## Maximum gap near the Fermi level and substitution energy of point defects in crystals that contain nitrogen

None of the values below were measured. The maximum gap near the Fermi level and substitution energy of these 17 point defects in crystals that contain nitrogen were calculated with PBEsol in the unnamed code.

```
crystal     crystal structure                                                              defect  max. gap near the Fermi level (eV)  substitution energy (eV)
Ga3AlN4                  P3m1                                           O-doped, cell of 32 atoms                               1.921                      −0.6
Mg2InSbN4              Pmn2_1                                          As-doped, cell of 32 atoms                               1.234                      −0.6
Y2ScGaN4                  R3m                                          Sn-doped, cell of 32 atoms                               0.429                       0.5
PtN2                     Pa-3                                          Sn-doped, cell of 24 atoms                               1.294                       0.5
ZnCN2                   I-42d                                          Cd-doped, cell of 48 atoms                               3.301                       0.8
Al2Ga4P5N                  C2                                          Si-doped, cell of 36 atoms                               0.796                       1.3
SiGeN2O                  P2_1                                          Al-doped, cell of 30 atoms                               3.565                       2.0
HfGe2N4                    Cc                                           C-doped, cell of 28 atoms                               1.012                       2.5
Ge3N4                    P31c                                          In-doped, cell of 28 atoms                               2.041                       3.0
GaN                  wurtzite                                          Co-doped, cell of 36 atoms                               0.860                       3.2
Si3N4                   I-43d                                           C-doped, cell of 28 atoms                               2.392                       3.4
MgScGaSnN4                 Pm  C-doped, +3.6% biaxial strain in the (100) plane, cell of 32 atoms                               0.372                       3.7
InAlN2                     Cm                                           C-doped, cell of 32 atoms                               0.713                       3.7
BN                          –                                    C-doped, sheet, cell of 32 atoms                               3.515                       4.5
Li2PNO2                Cmc2_1                                          Ge-doped, cell of 36 atoms                               5.189                       4.6
SiN2                     Pa-3                                          Sn-doped, cell of 48 atoms                               4.626                       4.8
Hf3N4                   I-43d                                          Ba-doped, cell of 28 atoms                               0.959                       6.3
```

Looking at maximum gap near the Fermi level alone, Ge-doped Li2PNO2 leads with 5.189 eV, and C-doped MgScGaSnN4 trails with 0.372 eV. As for maximum gap near the Fermi level and substitution energy, the table gives no sign that one tracks the other. Only neutral defects are considered, and the energies count atoms as exchanged with the pure elements.